All values in the table are calculated results: the density of states near the Fermi level and maximum shift of a host atom of 9 point defects in crystals that contain nitrogen, obtained with r2SCAN in the unnamed code.

```
crystal     crystal structure                                               defect  DOS within 0.4 eV of the Fermi level (states/eV per atom)  max. shift of a host atom (Å)
TaNb4N5                 P-6m2                         Ta vacancy, cell of 39 atoms                                                      0.186                           0.16
Ti2CN                    Pmmn                          C vacancy, cell of 31 atoms                                                      0.311                           0.12
ZrHf3Nb4N8              P-6m2    Hf-on-Nb antisite (site 2 of 2), cell of 32 atoms                                                      0.352                           0.02
ZrTi4N5                  R-3m                         Zr vacancy, cell of 39 atoms                                                      0.373                           0.08
Hf2Ti3N5               I4/mmm  N vacancy (next to 5 Hf and 1 Ti), cell of 49 atoms                                                      0.392                           0.06
CrMo3N4                 P-6m2                         Cr vacancy, cell of 31 atoms                                                      0.411                           0.21
Hf4N3                  I4/mmm            N vacancy (site 1 of 2), cell of 34 atoms                                                      0.424                           0.08
ZrTiN2                 P4/mmm  N vacancy (next to 2 Ti and 4 Zr), cell of 31 atoms                                                      0.436                           0.09
ZrHfTi2N2                Cmmm                    Ti interstitial, cell of 25 atoms                                                      0.539                           0.55
```

The Ti interstitial in ZrHfTi2N2 comes out with the highest density of states near the Fermi level in the table, 0.539 states/eV per atom, while the Ta vacancy in TaNb4N5 has the lowest, 0.186 states/eV per atom. In this table we could not see any clear relation between the density of states near the Fermi level and the maximum shift of a host atom.